Point defects in crystals that contain sulfur and their density of states near the Fermi level and defect formation energy

I ran PBEsol calculations in VASP for 9 point defects in crystals that contain sulfur. The table gives their density of states near the Fermi level and defect formation energy.

| crystal | crystal structure | defect | DOS within 0.4 eV of the Fermi level (states/eV per atom) | defect formation energy (eV) |
|---|---|---|---|---|
| Hf2S | P6_3/mmc | Hf vacancy, cell of 23 atoms | 0.521 | 3.139 |
| Na2TiCuS4 | P-6m2 | Cu-on-S antisite (next to 3 Cu), cell of 32 atoms | 0.479 | 2.980 |
| Nb4GaS8 | F-43m | Nb vacancy, cell of 25 atoms | 0.473 | 3.893 |
| Nb2CS | P6_3/mmc | He interstitial, cell of 33 atoms | 0.436 | 3.171 |
| TaBiSN2 | P-6m2 | Bi vacancy, cell of 29 atoms | 0.343 | 2.171 |
| CoSbS | Pmn2_1 | S-on-Co antisite, cell of 24 atoms | 0.305 | 2.621 |
| MnCdSeS | R3m | S vacancy, cell of 31 atoms | 0.268 | 2.505 |
| CuAsS | Pnma | Cu-on-S antisite, cell of 24 atoms | 0.174 | 2.688 |
| YPbPS | P4/mmm | S-on-P antisite, cell of 32 atoms | 0.125 | -1.077 |

Crystals with a higher defect formation energy mostly have a higher density of states near the Fermi level as well. It is a tendency, not a strict rule. The Cu-on-S antisite in CuAsS and the Bi vacancy in TaBiSN2 go against this. The Cu-on-S antisite in CuAsS has the higher defect formation energy, 2.688 eV against 2.171 eV. Yet its density of states near the Fermi level is lower, 0.174 states/eV per atom against 0.343 states/eV per atom. The Nb vacancy in Nb4GaS8 and the Hf vacancy in Hf2S also go against the tendency. With 3.893 eV against 3.139 eV, the Nb vacancy in Nb4GaS8 has the higher defect formation energy. Its density of states near the Fermi level of 0.473 states/eV per atom is still lower than the 0.521 states/eV per atom of the Hf vacancy in Hf2S. The Nb vacancy in Nb4GaS8 has the highest defect formation energy in the table, at 3.893 eV. The S-on-P antisite in YPbPS has the lowest, at -1.077 eV. The defects carry no charge. Their energies count atoms as exchanged with the pure elements.